This table reports calculated Fermi velocity, density of states near the Fermi level and lattice parameter a for 14 crystals of the CsCl type. All values come from r2SCAN calculations performed in VASP.

| crystal | mean Fermi velocity (×10⁵ m/s) | DOS within 0.2 eV of the Fermi level (states/eV per atom) | a (Å) |
|---|---|---|---|
| GeSb | 14.8 | 0.50 | 3.5652 |
| CuSi | 12.2 | 0.38 | 2.9764 |
| LuZn | 5.3 | 0.65 | 3.4668 |
| SrMg | 5.2 | 0.88 | 4.1960 |
| NaS | 5.2 | 0.87 | 3.3636 |
| YIn | 4.8 | 0.48 | 3.7540 |
| NiRu | 4.6 | 1.07 | 2.8903 |
| TaPt | 4.6 | 1.31 | 3.2301 |
| ThSb | 4.3 | 0.92 | 3.8650 |
| ThBi | 4.0 | 1.00 | 3.9395 |
| AuMo | 3.7 | 1.45 | 3.2154 |
| ZrHf | 3.7 | 1.91 | 3.5555 |
| ZrZn | 3.5 | 0.23 | 3.3246 |
| AgPt | 3.3 | 1.10 | 3.1932 |

No consistent tendency in the Fermi velocity can be read from the lattice parameter a for this set of crystals. For GeSb the lattice parameter a is 3.5652 Å, for ZrHf it is 3.5555 Å, practically the same. Their Fermi velocity, however, is 14.8 ×10⁵ m/s and 3.7 ×10⁵ m/s respectively.